Computed band gaps for crystals of space group C2

We calculate the band gaps of 10 crystals of space group C2 with PW91, using SIESTA, and collect the values in the table below. A relaxation with PBEsol precedes these calculations and supplies the crystal structures. The mean atomic mass in the table follows from the formula and is not a calculated result.

```
crystal      band gap (eV)  mean atomic mass (u)
Hf2GeO6               4.14                 58.40
Pb2P2S7               1.67                 63.71
Co3NiCu4              0.00                 61.21
Ga3SbAs2              0.25                 80.13
Mg2Cd2Te3Se           1.58                 91.90
Li2TaNbO6             3.74                 38.37
ZrSi2GeO8             4.44                 29.00
Al3Ga2Sb5             1.00                 82.92
Si2GeO6               4.72                 24.98
MnZnAl4Te8            0.65                 89.22
```

- Co3NiCu4 marks the lower end of the band gap values with 0.00 eV, and Si2GeO6 the upper end with 4.72 eV.
- Ranking the crystals by mean atomic mass and by band gap gives broadly opposite orders, with a higher mean atomic mass usually meaning a smaller band gap.
- Counter to this tendency, the band gap of Mg2Cd2Te3Se (1.58 eV) is larger than that of Co3NiCu4 (0.00 eV), even though the mean atomic mass of Mg2Cd2Te3Se is higher (91.90 u vs 61.21 u).
- Among the 4 crystals that contain oxygen, the mean band gap is 4.26 eV, against 0.86 eV for all other entries.

Whether each of these crystals can actually be made lies outside what such calculations show, and some exist only on paper.